The table collects SevenNet-l3i5 results from SevenNet for the outward shift of the neighbours, defect formation energy and maximum shift of a host atom of 12 point defects in crystals that contain tin.

```
crystal     crystal structure                                               defect  mean outward shift of neighbours (Å)  defect formation energy (eV)  max. shift of a host atom (Å)
Si4Ge6SnPb                 Pm           Ge vacancy (site 6 of 6), cell of 23 atoms                                 -0.30                          1.65                           0.39
Si5SnC6                  P3m1     C-on-Si antisite (site 4 of 5), cell of 36 atoms                                 -0.26                          3.81                           0.46
Li4Mg2SiSn               Cmm2           Li vacancy (site 1 of 5), cell of 31 atoms                                 -0.34                         -0.12                           0.91
SiGeSn2O8                Cmmm  O vacancy (next to 1 Ge and 2 Sn), cell of 23 atoms                                 -0.13                          3.82                           0.23
SiGeSn2                   R3m                  Sn-on-Si antisite, cell of 28 atoms                                  0.18                         -0.03                           0.19
Ge15Sn                   P3m1          Ge vacancy (site 3 of 15), cell of 47 atoms                                 -0.40                          1.61                           0.59
Si2GeSn                 P-4m2                  Ge-on-Si antisite, cell of 32 atoms                                  0.05                         -0.40                           0.08
GeSn3O8                  Immm    Ge-on-Sn antisite (site 2 of 2), cell of 24 atoms                                 -0.10                          0.55                           0.12
Si4Sn                      Cm           Si vacancy (site 5 of 8), cell of 29 atoms                                 -0.21                          2.82                           0.48
Si3SnC4                 P-43m                   Si-on-C antisite, cell of 64 atoms                                  0.31                          1.88                           0.39
Mg2SnS3                  Immm            S vacancy (site 2 of 2), cell of 29 atoms                                 -0.04                          2.18                           0.47
SnPbSe2                P4/nmm                  Sn-on-Pb antisite, cell of 32 atoms                                 -0.04                          0.27                           0.10
```

Crystals with a larger outward shift of the neighbours tend to have a smaller maximum shift of a host atom, although the trend is not strict. The tendency does not hold for the Si-on-C antisite in Si3SnC4 and the Ge-on-Sn antisite in GeSn3O8. With an outward shift of the neighbours of 0.31 Å, the Si-on-C antisite in Si3SnC4 exceeds the Ge-on-Sn antisite in GeSn3O8 (-0.10 Å) in this respect, but its maximum shift of a host atom of 0.39 Å is larger than that of the Ge-on-Sn antisite in GeSn3O8, which is 0.12 Å. The Li vacancy in Li4Mg2SiSn has the largest maximum shift of a host atom in the table (0.91 Å), and the Ge-on-Si antisite in Si2GeSn has the smallest maximum shift of a host atom (0.08 Å).